**Calculated ionisation energy, minimum direct gap and electron affinity of films that contain sulfur**

We calculate the ionisation energy, minimum direct gap and electron affinity of 8 films that contain sulfur with PBE, using GPAW, and collect the results in the table below. A relaxation with r2SCAN precedes these calculations and fixes the structures.

```
crystal         crystal structure    film  ionisation energy (eV)  minimum direct gap (eV)  electron affinity (eV)
K2S(111)             antifluorite  12.7 Å                     3.1                     1.98                    1.14
BaS(11-20)              NiAs type   8.7 Å                     4.1                     2.12                    1.98
MgS(001)                rock salt  15.5 Å                     5.5                     3.10                    2.64
Pb2SeS(11-20)                R-3m   4.3 Å                     4.6                     1.77                    2.95
Zn2BeSeS2(010)               Imm2  11.1 Å                     5.8                     2.67                    3.16
MgPbS2(010)                  Pmmn   8.5 Å                     4.6                     1.68                    3.20
GeSnSeS(11-20)                R3m   8.0 Å                     4.6                     1.18                    3.67
CdHgS2(100)                Pca2_1   7.2 Å                     5.8                     1.37                    4.45
```

Among the crystals, MgS(001) reaches the largest minimum direct gap with 3.10 eV, while GeSnSeS(11-20) shows the smallest minimum direct gap with 1.18 eV. Sorting by electron affinity, we find that the minimum direct gap mostly falls as the electron affinity rises. A comparison of MgS(001) and K2S(111) runs against this tendency. MgS(001) has the larger electron affinity of the two (2.64 eV against 1.14 eV), while its minimum direct gap (3.10 eV) is larger than that of K2S(111) (1.98 eV). Close values of the electron affinity (3.16 eV for Zn2BeSeS2(010), 3.20 eV for MgPbS2(010)) do not bring close values of the minimum direct gap, which are 2.67 eV and 1.68 eV.